### Films that contain molybdenum, with work function and density of states near the Fermi level

For each of 9 films that contain molybdenum, work function and density of states near the Fermi level are given. These were obtained with r2SCAN, run in VASP. A separate LDA relaxation preceded these calculations.

```
crystal        crystal structure    film  work function (eV)  DOS within 0.2 eV of the Fermi level (states/eV per atom)
Nb2W3Mo2(100)               C2/m  14.8 Å                3.84                                                        0.6
MoO2(001)               P4_2/mnm   5.4 Å                3.96                                                        0.2
W2Mo(110)                   Cmme   3.8 Å                4.16                                                        0.9
W3Mo2(100)                  C2/m  19.2 Å                4.36                                                        0.6
NbMoAs2(100)                Imm2  10.0 Å                4.37                                                        0.7
TiMo(010)                   Cmmm  13.8 Å                4.77                                                        1.1
Mo2P2O(0001)                R-3m  12.4 Å                4.84                                                        0.8
W3Mo(010)                   Cmmm   6.7 Å                4.85                                                        0.8
NiMo2B2(010)                Immm   6.7 Å                5.10                                                        0.4
```

NiMo2B2(010) has the largest work function in the table, at 5.10 eV. Nb2W3Mo2(100) has the smallest, at 3.84 eV. No consistent trend links the density of states near the Fermi level to the work function across these crystals.